Calculations with MACE-MPA-0 in MACE gave the formation energy, density and volume per atom of 8 crystals of space group R3m, which are listed in the table. The mean atomic masses were derived from the formulas alone.

| crystal | mean atomic mass (u) | formation energy (eV/atom) | density (g/cm³) | volume per atom (Å³) |
|---|---|---|---|---|
| MgSO | 24.12 | −1.39 | 2.781 | 14.405 |
| SnGeSiC | 57.86 | 0.35 | 5.098 | 18.846 |
| CuPS2 | 39.66 | −0.02 | 3.432 | 19.190 |
| Al3In2As3N2 | 56.34 | −0.22 | 4.653 | 20.105 |
| Al4GaSbAs4 | 59.91 | −0.40 | 4.072 | 24.431 |
| Al5SbAs4 | 55.64 | −0.40 | 3.779 | 24.449 |
| LuYBiP | 125.96 | −1.18 | 8.075 | 25.901 |
| CdSnTe3 | 122.78 | −0.20 | 6.599 | 30.895 |

The largest volume per atom in the table belonged to CdSnTe3 (30.895 Å³), the smallest to MgSO (14.405 Å³). Where the mean atomic mass was higher, the volume per atom was usually larger too. SnGeSiC and Al5SbAs4 went against this tendency. SnGeSiC had the higher mean atomic mass (57.86 u against 55.64 u), yet its volume per atom (18.846 Å³) was smaller than that of Al5SbAs4 (24.449 Å³).